Here are the formation energy and mean nearest-neighbour distance I calculated for 12 crystals that contain aluminium, using PET-OMat-S as implemented in UPET.

```
crystal,structure,formation energy (eV/atom),mean nearest-neighbour distance (Å)
Sc3Al3GaBN8,Pm,-1.182,1.86
Sc2Al2GaInN6,P1,-0.932,2.10
Ti3AlB,Pm-3m,-0.399,2.31
Zr2HfAlN,Cmcm,-1.002,2.38
AlGaAsP,Pmm2,-0.456,2.42
Al3GaSbAs2P,Cm,-0.363,2.47
Al4GaInAs6,C222,-0.406,2.50
Al5Co3Ni2,P-6m2,0.052,2.53
Al6Co2NiRu3,Cmmm,-0.633,2.54
TiAl4W,Amm2,-0.213,2.68
Al4W4Bi3Sb,Imm2,0.406,2.79
AlPbAsSe,P4/mmm,-0.158,2.86
```

No crystal in the table has a formation energy above that of Al4W4Bi3Sb, which is 0.406 eV/atom, or below that of Sc3Al3GaBN8, which is -1.182 eV/atom. The mean nearest-neighbour distance and the formation energy broadly go together here, so that a larger mean nearest-neighbour distance usually comes with a higher formation energy. Al6Co2NiRu3 and Ti3AlB go against the trend. With a mean nearest-neighbour distance of 2.54 Å, Al6Co2NiRu3 lies above Ti3AlB at 2.31 Å, while its formation energy is lower, at -0.633 eV/atom against -0.399 eV/atom. TiAl4W and Al5Co3Ni2 go against it too, since TiAl4W has the larger mean nearest-neighbour distance (2.68 Å against 2.53 Å) and yet its formation energy is lower than that of Al5Co3Ni2 (-0.213 eV/atom against 0.052 eV/atom). The 3 crystals that contain nitrogen have a mean formation energy of -1.039 eV/atom, while the others average -0.241 eV/atom. Al5Co3Ni2 and Al6Co2NiRu3 have nearly the same mean nearest-neighbour distance, 2.53 Å and 2.54 Å, yet their formation energies differ clearly, at 0.052 eV/atom and -0.633 eV/atom.